Table of volume per atom, density and lattice parameter c for crystals of space group P4/mmm that contain carbon

Below you'll find 6 crystals of space group P4/mmm that contain carbon with their volume per atom, density and lattice parameter c. These are calculated values. The method was r2SCAN+rVV10, run in VASP. The mean atomic mass was not calculated. It is read off from the formula of each crystal.

| crystal | volume per atom (Å³) | mean atomic mass (u) | density (g/cm³) | c (Å) |
|---|---|---|---|---|
| ZrTiC2 | 11.7 | 41 | 5.80 | 4.5249 |
| TiNbC2 | 10.8 | 41 | 6.33 | 4.4063 |
| HfTiC2 | 11.4 | 63 | 9.15 | 4.4858 |
| ZrHfC2 | 12.7 | 73 | 9.60 | 4.6669 |
| HfNbC2 | 11.7 | 74 | 10.44 | 4.5390 |
| HfTaC2 | 11.7 | 96 | 13.64 | 4.5278 |

The largest lattice parameter c belongs to ZrHfC2, with 4.6669 Å. The smallest belongs to TiNbC2, with 4.4063 Å. Crystals with a larger lattice parameter c mostly have a larger volume per atom as well. It is a tendency, not a strict rule.